## Lattice parameter c, degree of spin polarisation near the Fermi level and density of crystals of space group Pmm2

For 7 crystals of space group Pmm2, we calculated the lattice parameter c, degree of spin polarisation near the Fermi level and density with vdW-DF-C09 as implemented in SIESTA 5.4.2.

| crystal | c (Å) | degree of spin polarisation (%) | density (g/cm³) |
|---|---|---|---|
| FeCoNiPt | 5.26 | 60 | 12.8 |
| TiAlAg6 | 4.98 | 10 | 9.1 |
| Co2NiAg | 4.49 | 72 | 9.7 |
| Co2NiPd | 4.39 | 72 | 10.1 |
| Co2NiIr | 4.37 | 22 | 13.3 |
| Co2NiRh | 4.37 | 32 | 10.2 |
| Co2NiCu | 4.26 | 69 | 9.3 |

In this table, the density and the degree of spin polarisation near the Fermi level show no clear relation.